# Calculated values of formation energy and volume per atom for crystals that contain lead

The table below gives the formation energy and volume per atom for 10 crystals that contain lead. All values were obtained from PBE calculations carried out in VASP 6.6.1.

| crystal | structure | formation energy (eV/atom) | volume per atom (Å³) |
|---|---|---|---|
| ZrHfPb2S6 | Pmm2 | −1.02 | 26.3 |
| NbRuPb2O6 | I4/m | −1.60 | 13.0 |
| Rb2PbPBr | Cmmm | −0.58 | 40.6 |
| SiGePbN4 | Pm | 0.13 | 13.7 |
| ZnPb3Se2S2 | I4/mmm | −0.45 | 26.3 |
| La2HfPbO6 | R-3 | −2.96 | 16.6 |
| Ti2SiPb | Pmn2_1 | −0.15 | 18.9 |
| LiCo2Pb6 | P4/mbm | 0.14 | 23.6 |
| ZnPbTeS | Pmmn | −0.33 | 26.4 |
| V3Pb | Pm-3n | 0.24 | 15.9 |

Among the crystals considered, V3Pb has the highest formation energy (0.24 eV/atom), whereas La2HfPbO6 has the lowest formation energy (−2.96 eV/atom). Across the crystals listed, the formation energy gives no reliable indication of the volume per atom.